For 7 crystals of space group R-3m that contain germanium, the band gaps given below were calculated with LDA, using GPAW 26.7.0. Before these calculations, the structures had been relaxed with PBEsol. The mean atomic mass is determined by the formula and requires no calculation.

```
crystal,band gap (eV),mean atomic mass (u)
CoNiGe4,0.00,68.0
Co3GeSnS2,0.00,61.8
CoNiSi2Ge2,0.00,53.2
SiGe,0.31,50.4
Cs4TiGeCl12,2.17,59.9
Cs4HfGeCl12,2.40,67.1
Cs4ZrGeCl12,2.41,62.3
```

Along Cs4TiGeCl12 2.17 eV, Cs4ZrGeCl12 2.41 eV, Cs4HfGeCl12 2.40 eV, one element descends its group, and the band gap rises at some steps and falls at others. For these crystals, the band gap and the mean atomic mass appear unrelated. The mean band gap is 2.33 eV for the 3 crystals that contain chlorine and 0.08 eV for the rest.